This table gives the formation energy and volume per atom of 15 crystals of three elements as calculated with PBE in VASP 6.6.1. Unlike the other columns, the mean atomic mass needs no calculation. It is fixed by the chemical formula.

| crystal | mean atomic mass (u) | formation energy (eV/atom) | volume per atom (Å³) |
|---|---|---|---|
| AlGa3O6 (R-3) | 33 | -2.11 | 9.8 |
| VInO4 (Cmcm) | 38 | -2.07 | 14.2 |
| Mg3CdN (Pm-3m) | 40 | -0.34 | 16.7 |
| Mg3Ni20B6 (Fm-3m) | 45 | -0.31 | 10.1 |
| Y3Al7Ni2 (R-3m) | 48 | -0.58 | 18.1 |
| Ti3SeS2 (P-6m2) | 48 | -1.35 | 15.6 |
| AlCoCu3 (P2_13) | 55 | -0.07 | 12.3 |
| Er4Ni13B4 (Cmmm) | 70 | -0.40 | 13.2 |
| V2Al3Cd10 (Pnnm) | 87 | 0.21 | 20.6 |
| NiIrC (Fdd2) | 88 | 0.41 | 11.3 |
| MgTl2N2 (R-3m) | 92 | 0.30 | 16.2 |
| Cd2SbCl (P3m1) | 96 | -0.34 | 34.3 |
| Sm6V2Ga (Immm) | 119 | 0.09 | 27.4 |
| MgHg2Te3 (Imm2) | 135 | -0.39 | 36.0 |
| FeNiHg4 (P6_222) | 153 | 0.26 | 19.5 |

Of all crystals in the table, MgHg2Te3 has the largest volume per atom, at 36.0 Å³, and AlGa3O6 the smallest, at 9.8 Å³. In most pairs of crystals, the one with the higher mean atomic mass also has the larger volume per atom. The tendency does not hold for NiIrC compared with Mg3CdN. With 88 u its mean atomic mass is higher than the 40 u of Mg3CdN, while its volume per atom of 11.3 Å³ is smaller than 16.7 Å³. The comparison of FeNiHg4 with Cd2SbCl shows yet another exception of the same kind. With 153 u, FeNiHg4 has the higher mean atomic mass (against 96 u for Cd2SbCl), and still its volume per atom, 19.5 Å³, is smaller than the 34.3 Å³ obtained for Cd2SbCl.